The following table gathers the lattice parameter a, formation energy and density of 16 crystals of space group I4/mmm that contain phosphorus. All values come from calculations with SevenNet-0, carried out in SevenNet 0.13.0.

```
crystal    a (Å)  formation energy (eV/atom)  density (g/cm³)
Sr4P2O     4.838                       -1.55             3.80
Ti2Ta2P3N  4.831                       -0.99             8.09
BaMnBiP    4.382                       -0.61             6.46
In3Sb2P    4.169                        0.02             6.42
BaMnSbP    4.151                       -0.65             5.57
BaRu2P2    4.074                       -0.97             6.55
LaRu2P2    4.055                       -1.07             7.48
LaNi2P2    4.003                       -1.02             6.83
BaNi2P2    3.929                       -0.80             5.70
BaMnAsP    3.885                       -0.75             5.49
BaFe2P2    3.857                       -0.89             5.72
SrFe2P2    3.836                       -0.88             5.21
BaMn2P2    3.830                       -0.82             5.45
LaFe2P2    3.816                       -1.04             6.53
LaCo2P2    3.770                       -1.03             6.62
Hf2TiP2O   3.586                       -1.54             8.33
```

For these crystals, knowing the formation energy tells us little about the lattice parameter a, since the two are not clearly related here. The lattice parameter a is largest for Sr4P2O, where it reaches 4.838 Å, and smallest for Hf2TiP2O, where it comes to 3.586 Å.